Below are maximum zone-centre phonon frequency without LO shift and estimated Vickers hardness of 9 crystals of space group Cm. All values come from SevenNet-l3i5 calculations in SevenNet.

| crystal | max. phonon at Γ, no LO shift (cm⁻¹) | estimated Vickers hardness (GPa) |
|---|---|---|
| Al4GaInN6 | 750.3 | 14.19 |
| AlB5P6 | 748.1 | 12.87 |
| AlGa4InN6 | 657.7 | 13.00 |
| InB4Sb5 | 535.2 | 5.46 |
| Si5Ge6Sn | 346.9 | 5.04 |
| Si4Ge5Sn | 344.0 | 4.95 |
| Ga7SbAs2P4 | 337.3 | 5.10 |
| Ga4In4As3P5 | 328.7 | 5.27 |
| Ga2In2SbP3 | 322.9 | 4.61 |

A higher estimated Vickers hardness generally goes with a higher maximum zone-centre phonon frequency without LO shift in this set. Ga4In4As3P5 departs from this. Its estimated Vickers hardness is higher than that of Si5Ge6Sn (5.27 GPa against 5.04 GPa), yet its maximum zone-centre phonon frequency without LO shift is lower (328.7 cm⁻¹ against 346.9 cm⁻¹). The maximum zone-centre phonon frequency without LO shift is highest for Al4GaInN6, at 750.3 cm⁻¹, and lowest for Ga2In2SbP3, at 322.9 cm⁻¹.